### Degree of spin polarisation near the Fermi level and Fermi velocity in crystals that contain manganese

Listed here are 12 crystals that contain manganese with their degree of spin polarisation near the Fermi level and Fermi velocity, as calculated with PW91 in FLEUR. Before these calculations I relaxed the crystal structures with a different method, PBEsol. These calculations say nothing about whether each crystal can be made. Some of them exist only on paper.

| crystal | structure | degree of spin polarisation (%) | mean Fermi velocity (×10⁵ m/s) |
|---|---|---|---|
| MnNi2Ge | Heusler | 26 | 4.06 |
| MnGaAgPt | F-43m | 25 | 6.45 |
| MnAlAgPt | F-43m | 28 | 6.34 |
| MnRu2Ge | Heusler | 94 | 2.98 |
| TaMnH | Amm2 | 18 | 4.92 |
| Mn3Ge | Cu3Au type | 59 | 1.93 |
| MnZn3 | Cmmm | 42 | 4.06 |
| MnGaCo2 | Heusler | 76 | 1.96 |
| ScZrVMn | Pmmm | 38 | 2.48 |
| MnAg3 | Cmmm | 39 | 5.34 |
| MnNi2Sn | Heusler | 29 | 4.46 |
| MgMnBi | half-Heusler | 79 | 2.45 |

- Where one crystal has a higher degree of spin polarisation near the Fermi level than another, its Fermi velocity is usually lower.
- Compare MnAg3 and MnNi2Ge. Although the degree of spin polarisation near the Fermi level of MnAg3 (39 %) is higher than that of MnNi2Ge (26 %), the Fermi velocity of MnAg3 (5.34 ×10⁵ m/s) is higher than that of MnNi2Ge (4.06 ×10⁵ m/s).
- Likewise, MnRu2Ge runs against the tendency when set beside Mn3Ge: its degree of spin polarisation near the Fermi level is higher (94 % against 59 %), while its Fermi velocity is higher (2.98 ×10⁵ m/s against 1.93 ×10⁵ m/s).
- Of the crystals listed, MnRu2Ge has the highest degree of spin polarisation near the Fermi level, 94 %, and TaMnH the lowest, 18 %.